### Calculated values: minimum direct gap, surface energy, ionisation energy and electron affinity of films that contain titanium

The table lists the minimum direct gap, surface energy, ionisation energy and electron affinity of 6 films that contain titanium, calculated with LDA in VASP 6.6.1.

| crystal | crystal structure | film | minimum direct gap (eV) | surface energy (J/m²) | ionisation energy (eV) | electron affinity (eV) |
|---|---|---|---|---|---|---|
| Sc2TiSiO7(010) | Cm | 12.9 Å | 3.8 | 1.5 | 6.57 | 2.8 |
| Sr2HfTiO6(100) | I4/m | 8.3 Å | 3.0 | 1.4 | 6.48 | 3.5 |
| ZrTiO4(100) | I-4m2 | 5.8 Å | 2.8 | 1.0 | 6.92 | 4.4 |
| TiO2(001) | rutile | 5.8 Å | 2.7 | 1.4 | 7.12 | 4.4 |
| Cs2TiIBrCl4(100) | I4mm | 11.1 Å | 1.3 | 0.2 | 6.30 | 5.0 |
| TiSiO4(010) | Cmmm | 12.5 Å | 1.0 | 1.3 | 7.96 | 7.0 |

Of all entries, the highest surface energy belongs to Sc2TiSiO7(010) (1.5 J/m²) and the lowest surface energy to Cs2TiIBrCl4(100) (0.2 J/m²). Where the surface energy is higher, the electron affinity is usually smaller. Take TiSiO4(010) and ZrTiO4(100). The surface energy of TiSiO4(010) is higher, 1.3 J/m² against 1.0 J/m², but its electron affinity, 7.0 eV, is larger than that of ZrTiO4(100), 4.4 eV.